**Mean nearest-neighbour distance and density across crystals that contain oxygen**

The values in this table are mean nearest-neighbour distance and density for 14 crystals that contain oxygen, calculated in MACE at the MACE-MPA-0+D3(BJ) level. Unlike the other columns, the mean atomic mass does not depend on the calculations. It is given by the formula.

| crystal | mean nearest-neighbour distance (Å) | mean atomic mass (u) | density (g/cm³) |
|---|---|---|---|
| NbGaO4 (C2/m) | 1.904 | 37.77 | 4.893 |
| NaRhO2 (R-3m) | 2.159 | 39.47 | 5.992 |
| SrCu2O2 (I4_1/amd) | 1.969 | 49.34 | 5.675 |
| La2ScAlO6 (I4/m) | 2.036 | 44.58 | 6.184 |
| TaNbO5 (I4mm) | 1.917 | 50.55 | 4.375 |
| Sr3Ti2O7 (I4/mmm) | 2.115 | 39.22 | 5.013 |
| Ba2SrTi3O9 (Pm) | 2.069 | 43.32 | 5.652 |
| YAlIn2O6 (R3) | 2.014 | 44.15 | 6.013 |
| Li2BiSbO6 (Amm2) | 1.945 | 44.06 | 4.910 |
| In2O3 (C2/m) | 2.106 | 55.53 | 6.844 |
| CaZn3O4 (I-42m) | 2.025 | 37.53 | 4.691 |
| PbGeO3 (Cmcm) | 2.059 | 65.57 | 8.681 |
| SrEuZrHfO6 (F-43m) | 2.234 | 60.53 | 7.065 |
| Li4I2O (I4/mmm) | 2.220 | 42.51 | 3.932 |

At the top end of the density column sits PbGeO3 with 8.681 g/cm³. At the bottom end sits Li4I2O with 3.932 g/cm³. In most cases, a crystal whose density is higher also has a mean atomic mass that is higher.

An example that does not fit is NaRhO2 against TaNbO5: 5.992 g/cm³ against 4.375 g/cm³ in density, but 39.47 u against 50.55 u in mean atomic mass, so the mean atomic mass of NaRhO2 is lower. TaNbO5 ends up less dense even though its atoms weigh more on average. They are simply spread out more, with a volume per atom of 19.19 Å³ against 10.94 Å³ for NaRhO2. Because density is mean atomic mass over volume per atom, this is enough to put TaNbO5 below NaRhO2.